Below are the band gap and effective hole mass of 6 crystals that contain germanium. All values were calculated with PBE using VASP.

```
crystal	structure	band gap (eV)	hole mass (mₑ)
Si5Ge	Cmc2_1	0.44	0.3
Si5Ge	P2/m	0.54	0.2
Si9Ge5	Cm	0.55	0.2
Si5GeSnC5	P3	1.77	0.6
SiGe3O8	Immm	1.89	1.3
Cs2TiGe3O9	P6_3/m	2.98	3.6
```

Of all entries, Cs2TiGe3O9 has the largest band gap, at 2.98 eV, and Si5Ge (Cmc2_1) the smallest, at 0.44 eV. As a rule, a larger effective hole mass goes with a larger band gap in this table, though not in every case. Not every pair follows this. For Si5Ge (Cmc2_1), the effective hole mass is larger than for Si9Ge5 (0.3 mₑ against 0.2 mₑ), but the band gap is smaller (0.44 eV against 0.55 eV).